Using UPET with PET-OMAD-S, the transverse speed of sound and longitudinal speed of sound were calculated for 8 crystals of space group R3m that contain carbon. The table below shows what came out. The mean atomic mass in the table comes from the formula of each crystal, not from the calculations.

| crystal | transverse speed of sound (km/s) | mean atomic mass (u) | longitudinal speed of sound (km/s) |
|---|---|---|---|
| Si7GeC8 | 6.86 | 23 | 10.987 |
| HfTi3CN3 | 4.61 | 47 | 7.763 |
| SiSnC2 | 4.46 | 43 | 7.330 |
| Ti2Mo2CN3 | 4.31 | 43 | 7.975 |
| Zr3HfC3N | 4.29 | 63 | 7.170 |
| Nb3VC2N2 | 4.07 | 48 | 7.707 |
| SiSn2C5 | 2.85 | 41 | 6.148 |
| In2CS | 2.37 | 68 | 4.506 |

The longitudinal speed of sound spans a range from 4.506 km/s for In2CS up to 10.987 km/s for Si7GeC8. These are the lowest and highest values in the table. As a rule, crystals with a higher transverse speed of sound also have a higher longitudinal speed of sound, though the rule does not hold in every case. We can see an exception when we compare HfTi3CN3 with Ti2Mo2CN3. HfTi3CN3 has the higher transverse speed of sound (4.61 km/s against 4.31 km/s), and yet its longitudinal speed of sound of 7.763 km/s is lower than the 7.975 km/s of Ti2Mo2CN3.